This page collects 8 crystals of space group Pmm2 that contain arsenic together with their band gaps, which we calculated with PBEsol using Elk. The crystal structures used here had been relaxed beforehand with PBE. While the other values are calculated, the mean atomic mass is read off from the composition given by the formula.

| crystal | band gap (eV) | mean atomic mass (u) |
|---|---|---|
| GaInSbAs | 0.000 | 95 |
| GaInBiAs | 0.000 | 117 |
| GaInAsP | 0.000 | 73 |
| AlGaIn2AsP3 | 0.746 | 62 |
| AlInAsP | 0.806 | 62 |
| CaMgAsBr | 0.921 | 55 |
| AlGaInAsP2 | 0.964 | 58 |
| Al2In2AsP3 | 1.152 | 56 |

Averaged over the 4 crystals that contain aluminium, the band gap is 0.917 eV, compared with 0.230 eV for the rest. Sorting the table by mean atomic mass shows the band gap mostly falling, so crystals with a higher mean atomic mass usually have a smaller band gap. AlGaInAsP2 and CaMgAsBr break the pattern: AlGaInAsP2 has the higher mean atomic mass of the two (58 u versus 55 u), and still its band gap (0.964 eV) is larger than that of CaMgAsBr (0.921 eV).